### Films that contain scandium and their minimum direct gap, surface energy and ionisation energy

The following table contains calculated minimum direct gap, surface energy and ionisation energy for 9 films that contain scandium. All calculations used PBEsol and were run in Quantum ESPRESSO.

```
crystal	crystal structure	film	minimum direct gap (eV)	surface energy (J/m²)	ionisation energy (eV)
Sc4InN5(110)	I4/mmm	4.5 Å	1.1	1.20	3.76
Sc2AlGaN4(11-20)	P3m1	8.3 Å	2.1	1.56	4.44
ScGaN2(001)	Fd-3m	4.4 Å	1.9	1.03	4.22
ScAlO3(001)	Pnma	4.9 Å	3.4	1.79	6.23
Sc2Al3InN6(10-10)	P31m	14.8 Å	2.1	1.45	4.28
Sc3InN4(110)	P4/mmm	9.0 Å	1.0	1.17	3.97
YSc2InN4(100)	I-4m2	11.6 Å	1.0	1.05	3.78
ScGaO3(100)	C2/m	12.5 Å	3.6	0.62	6.52
Sc3Al2N5(010)	Immm	4.4 Å	1.2	1.20	3.82
```

In most cases, a crystal whose minimum direct gap is larger also has an ionisation energy that is higher. Sc4InN5(110) and Sc3InN4(110) provide a counterexample. The minimum direct gap of Sc4InN5(110) is larger (1.1 eV against 1.0 eV), but the ionisation energy of Sc4InN5(110) is lower (3.76 eV against 3.97 eV). Averaged over the 4 crystals that contain indium, the minimum direct gap is 1.3 eV. For the other crystals the average is 2.4 eV.